Formation energy, bulk modulus and maximum zone-centre phonon frequency without LO shift of crystals that contain indium

We ran SevenNet-l3i5 calculations in SevenNet 0.13.0 on 16 crystals that contain indium, and what you see in the table are the resulting formation energy, bulk modulus and maximum zone-centre phonon frequency without LO shift.

| crystal | structure | formation energy (eV/atom) | bulk modulus (GPa) | max. phonon at Γ, no LO shift (cm⁻¹) |
|---|---|---|---|---|
| MgIn4CdO8 | F-43m | -1.66 | 134 | 585.60 |
| AlInFe2Co4 | P4/nmm | -0.20 | 199 | 325.19 |
| RbIn6Ni4 | P-6m2 | -0.01 | 61 | 185.68 |
| InP | zinc blende | -0.22 | 64 | 330.77 |
| AlIn4Sb5 | Cm | -0.13 | 38 | 259.49 |
| AlGaIn2S5O | Cm | -0.81 | 63 | 464.40 |
| In5Ni6Pd | Imm2 | -0.16 | 114 | 251.72 |
| GaIn4As4P | R3m | -0.25 | 51 | 331.21 |
| GaInSb2 | P-4m2 | -0.12 | 32 | 177.69 |
| ScInCu2O4 | P-3m1 | -1.76 | 126 | 714.80 |
| ScInN2 | C2/m | -0.82 | 179 | 559.30 |
| NaInO | P4/mmm | -0.89 | 37 | 294.04 |
| InCuAgSn | Pmn2_1 | 0.06 | 59 | 153.23 |
| In5SbAs4 | Cm | -0.20 | 45 | 200.41 |
| Sc5InN6 | C2/m | -1.57 | 190 | 642.02 |
| Rb6AlInO6 | Cm | -1.63 | 32 | 654.23 |

If you sort by maximum zone-centre phonon frequency without LO shift, the formation energy mostly goes down, so a higher maximum zone-centre phonon frequency without LO shift tends to come with a lower formation energy. Against the trend, GaIn4As4P has a higher maximum zone-centre phonon frequency without LO shift than NaInO, 331.21 cm⁻¹ against 294.04 cm⁻¹, and a formation energy that is higher, -0.25 eV/atom against -0.89 eV/atom. Take the 3 crystals that contain scandium. Their mean maximum zone-centre phonon frequency without LO shift is 638.71 cm⁻¹. For the remaining crystals it's 324.13 cm⁻¹.